The table below lists the outward shift of the neighbours and maximum shift of a host atom of 8 silver vacancies, as calculated with PBE in VASP 6.6.1.

```
crystal,crystal structure,defect,mean outward shift of neighbours (Å),max. shift of a host atom (Å)
In2CuAgSe4,I-4,"Ag vacancy, cell of 31 atoms",-0.17,0.173
Ag3Au,Cu3Au type,"Ag vacancy, cell of 31 atoms",-0.04,0.051
LiAg2,CdI2 type,"Ag vacancy, cell of 26 atoms",-0.03,0.034
InAg9SnSb,P4mm,"Ag vacancy (next to 8 Ag, 2 In and 2 Sn), cell of 23 atoms",-0.02,0.090
Ti2Ag,I4/mmm,"Ag vacancy, cell of 26 atoms",-0.02,0.038
NaAg2,cubic Laves,"Ag vacancy, cell of 23 atoms",-0.01,0.022
Ag5Pb2O6,P-31m,"Ag vacancy (6-fold site), cell of 25 atoms",0.12,0.124
CuAg7O4,R-3m,"Ag vacancy (site 2 of 3), cell of 23 atoms",0.19,0.191
```

At the upper end of the range, the Ag vacancy in CuAg7O4 reaches a maximum shift of a host atom of 0.191 Å. At the lower end stands the Ag vacancy in NaAg2, with 0.022 Å. No clear relation between maximum shift of a host atom and outward shift of the neighbours is apparent in this table.